## Results on mean nearest-neighbour distance and lattice thermal conductivity at 300 K for crystals that contain silicon

For 17 crystals that contain silicon, mean nearest-neighbour distance and lattice thermal conductivity at 300 K were calculated with UPET at the PET-OMat-S level, and the results are collected below.

| crystal | structure | mean nearest-neighbour distance (Å) | lattice thermal conductivity at 300 K (W/(m K)) |
|---|---|---|---|
| TiPtSi | half-Heusler | 2.553 | 26.85 |
| SiGeSn | C2/m | 2.494 | 21.27 |
| SiGe5 | Imm2 | 2.449 | 37.79 |
| Si5Ge3 | P-43m | 2.396 | 78.60 |
| Si7Ge | I-42m | 2.372 | 54.17 |
| Si7Ge | R3 | 2.357 | 15.50 |
| CdSiP2 | I-42d | 2.349 | 11.89 |
| SiGe2C3 | P3m1 | 1.937 | 155.69 |
| TiSi2C3 | P3m1 | 1.922 | 102.59 |
| SiC | wurtzite | 1.893 | 400.01 |
| SnSiO4 | P2_1/c | 1.832 | 7.78 |
| Zn2SiO4 | spinel | 1.806 | 6.86 |
| SiGeO4 | P-42_1m | 1.802 | 25.75 |
| Si3GeO8 | Pmmm | 1.797 | 41.42 |
| Si3N4 | I-43d | 1.755 | 176.30 |
| SiC7 | P-43m | 1.636 | 231.20 |
| SiO2 | I-42d | 1.626 | 12.96 |

In this table, lattice thermal conductivity at 300 K and mean nearest-neighbour distance show no clear relation to each other. The highest lattice thermal conductivity at 300 K in the table belongs to SiC, at 400.01 W/(m K), and the lowest to Zn2SiO4, at 6.86 W/(m K). For the rest of the table the mean lattice thermal conductivity at 300 K is 39.78 W/(m K), whereas the 4 crystals that contain carbon average 222.37 W/(m K).